Mean nearest-neighbour distance, minimum direct gap and effective electron mass across crystals of four elements

VASP calculations at the PBE level gave the mean nearest-neighbour distance, minimum direct gap and effective electron mass of the 18 crystals of four elements listed here. The column for mean atomic mass is derived from the formula alone.

| crystal | structure | mean nearest-neighbour distance (Å) | minimum direct gap (eV) | electron mass (mₑ) | mean atomic mass (u) |
|---|---|---|---|---|---|
| BaPbSO | R3m | 2.769 | 1.92 | 0.295 | 98.1 |
| HfTiGe2O6 | Fm-3m | 2.128 | 1.69 | 0.283 | 46.8 |
| CdPb6Te5Se2 | R3m | 3.001 | 1.06 | 0.637 | 153.7 |
| NaLiCo2O4 | P2/m | 2.008 | 0.81 | 1.683 | 26.5 |
| Al2Ga3As3P2 | R3m | 2.430 | 0.92 | 0.069 | 55.0 |
| NaLaZr2O6 | Pmm2 | 2.140 | 3.77 | 0.999 | 44.0 |
| Ba2TaAsS6 | R-3 | 2.603 | 0.95 | 0.170 | 72.3 |
| BaSr2Hf3O9 | P-3m1 | 2.242 | 3.91 | 0.484 | 66.1 |
| ZnCd3Te2Se2 | Cmm2 | 2.636 | 0.45 | 0.052 | 102.0 |
| SrTiAl2O6 | P-3m1 | 1.917 | 0.86 | 3.425 | 28.5 |
| LaAl2AsO6 | R32 | 1.986 | 1.20 | 0.352 | 36.4 |
| Mg2HfGeO6 | Cc | 1.882 | 3.19 | 0.414 | 39.6 |
| RbLiTa2O6 | Amm2 | 2.022 | 2.89 | 0.514 | 55.0 |
| RbKGeF6 | P3m1 | 2.090 | 5.78 | 0.665 | 34.6 |
| LaAgTeSe | P2_1/c | 2.784 | 0.66 | 0.272 | 113.3 |
| Zr2HfTi2O10 | R-3m | 2.120 | 1.89 | 1.529 | 41.1 |
| Sr2GaSbO6 | I4/m | 2.127 | 1.28 | 0.311 | 46.3 |
| MgZn2CdSe4 | P3m1 | 2.527 | 0.90 | 0.101 | 72.9 |

Where the mean atomic mass is higher, the mean nearest-neighbour distance is mostly larger as well. One exception: RbLiTa2O6 has a higher mean atomic mass than NaLaZr2O6 (55.0 u against 44.0 u), while its mean nearest-neighbour distance is smaller (2.022 Å against 2.140 Å). The mean nearest-neighbour distance ranges from 1.882 Å for Mg2HfGeO6 to 3.001 Å for CdPb6Te5Se2.